Data set of crystals that contain sulfur with mean nearest-neighbour distance, formation energy and minimum direct gap

Each row holds one of 10 crystals that contain sulfur, together with its mean nearest-neighbour distance, formation energy and minimum direct gap. The values come from rev-vdW-DF2 calculations run in VASP.

| crystal | structure | mean nearest-neighbour distance (Å) | formation energy (eV/atom) | minimum direct gap (eV) |
|---|---|---|---|---|
| WMo2S6 | P-6m2 | 2.41 | -1.0076 | 1.536 |
| Pb4Se3S | P4/mmm | 3.04 | -0.5864 | 0.301 |
| HfSn2Se4S2 | P3m1 | 2.67 | -0.7271 | 0.850 |
| Zn3Bi2S2Cl8 | C2/m | 2.56 | -1.0105 | 2.755 |
| Ge3SnSe3S | R3m | 2.71 | -0.3226 | 0.351 |
| AlIn7S8 | Cm | 2.49 | -0.6471 | 0.861 |
| Sn3Se5S | P31m | 2.69 | -0.3666 | 0.806 |
| MgIn2S4 | P6_3mc | 2.50 | -0.8579 | 0.551 |
| CdPb5S6 | Cmm2 | 2.80 | -0.5262 | 0.609 |
| Hg3Bi2S2Cl8 | C2/m | 2.61 | -0.8449 | 2.900 |

The largest mean nearest-neighbour distance in the table belongs to Pb4Se3S, at 3.04 Å, and the smallest to WMo2S6, at 2.41 Å. On the whole, formation energy follows mean nearest-neighbour distance: where the mean nearest-neighbour distance is larger, the formation energy tends to be higher.

Not every pair follows this. Pb4Se3S has a larger mean nearest-neighbour distance than Ge3SnSe3S, 3.04 Å against 2.71 Å, yet its formation energy is lower: -0.5864 eV/atom against -0.3226 eV/atom. HfSn2Se4S2 and Sn3Se5S have nearly the same mean nearest-neighbour distance (2.67 Å and 2.69 Å) but clearly different formation energy: -0.7271 eV/atom against -0.3666 eV/atom.